## Results on maximum atomic spin moment and degree of spin polarisation near the Fermi level for crystals that contain chromium

Listed below are the maximum atomic spin moment and degree of spin polarisation near the Fermi level of 13 crystals that contain chromium. All values are calculated, with PBE as the method and VASP as the program. Prior to these calculations, the crystal structures had been relaxed with PBEsol.

\begin{tabular}{lrr}
\hline
crystal & max. spin moment of an atom (μB) & degree of spin polarisation (\%) \\
\hline
CrFe3Si4 (R3) & 0.9 & 17.35 \\
CrMoSi2 (P2\_1) & 1.1 & 14.35 \\
Hf2Nb2CrC5 (R3m) & 1.8 & 22.97 \\
NbCrN2 (R-3m) & 2.1 & 3.23 \\
NbCrS4 (Cmmm) & 2.4 & 30.97 \\
NbCrSe4 (Cmmm) & 2.6 & 34.91 \\
KYCrO3 (Imm2) & 2.7 & 73.61 \\
NbCr2AlTe6 (R3) & 2.7 & 29.91 \\
LaCrBiO (P4/nmm) & 2.8 & 28.50 \\
Cr2AlCuTe6 (R3) & 2.8 & 26.43 \\
Mn3CrTe4 (P-3m1) & 3.5 & 15.03 \\
MnCr3Se4 (P2/m) & 3.6 & 17.17 \\
CrHg2Ge2 (Imm2) & 3.7 & 20.69 \\
\hline
\end{tabular}

No clear relation between maximum atomic spin moment and degree of spin polarisation near the Fermi level is apparent in this table. The degree of spin polarisation near the Fermi level ranges from 3.23 % for NbCrN2 to 73.61 % for KYCrO3.